## Computed values of mean nearest-neighbour distance and isotopically pure lattice thermal conductivity at 300 K for crystals that contain arsenic

For 6 crystals that contain arsenic, the mean nearest-neighbour distance and isotopically pure lattice thermal conductivity at 300 K were calculated with PBEsol, using VASP, and the results are collected in the following table.

```
crystal           mean nearest-neighbour distance (Å)  lattice thermal conductivity at 300 K, single isotopes (W/(m K))
Al3AsP2 (Imm2)                                  2.382                                                              41.0
Al2GaAs2P (P3m1)                                2.411                                                              31.2
In3AsP2 (P-4m2)                                 2.566                                                              27.4
AlInAs2 (P-4m2)                                 2.512                                                              20.0
In4SbAs3 (Amm2)                                 2.660                                                              10.2
NaMgAs (P4/nmm)                                 2.775                                                               2.4
```

As a rule, though not without exceptions, the mean nearest-neighbour distance is smaller for those crystals whose isotopically pure lattice thermal conductivity at 300 K is higher. An exception to this is found in In3AsP2 and AlInAs2. The isotopically pure lattice thermal conductivity at 300 K of In3AsP2 is higher (27.4 W/(m K) against 20.0 W/(m K)), yet its mean nearest-neighbour distance is larger, at 2.566 Å compared with 2.512 Å. At one end of the range lies NaMgAs, whose mean nearest-neighbour distance of 2.775 Å is the largest in the table. At the other end lies Al3AsP2, with 2.382 Å.